The following values of Poisson's ratio, elastic constant C11 and elastic constant C44 were obtained from PET-MAD-S 1.6 calculations in UPET for 8 crystals that contain selenium. The column of mean atomic mass requires no calculation, as it is determined by the formula. It should be borne in mind that such calculations do not establish whether every one of these crystals can be made. Some are known only on paper.

| crystal | structure | Poisson's ratio | C11 (GPa) | mean atomic mass (u) | C44 (GPa) |
|---|---|---|---|---|---|
| Zn2CdTe2Se | P3m1 | 0.31 | 72.9 | 96.2 | 17.48 |
| HfSiSe | P4/nmm | 0.21 | 229.3 | 95.2 | 75.03 |
| Ba3SeS2 | P-3m1 | 0.25 | 76.7 | 92.5 | 32.57 |
| Na2Ag2TeSe | P4mm | 0.32 | 63.7 | 78.0 | 13.81 |
| CaAl4PbSe8 | P422 | 0.27 | 50.9 | 70.5 | 21.68 |
| Mg5Te3Se2 | R-3m | 0.23 | 99.1 | 66.2 | 36.06 |
| Mg5Te3Se2 | R3m | 0.33 | 63.5 | 66.2 | 12.92 |
| SrLi4Se2Br2 | P4/mmm | 0.29 | 46.2 | 48.1 | 8.81 |

The elastic constant C11 broadly follows the elastic constant C44: where the elastic constant C44 is higher, the elastic constant C11 is mostly higher too. An exception is found in CaAl4PbSe8 and Na2Ag2TeSe: although the elastic constant C44 of CaAl4PbSe8 is higher (21.68 GPa against 13.81 GPa), its elastic constant C11 is lower than that of Na2Ag2TeSe (50.9 GPa against 63.7 GPa).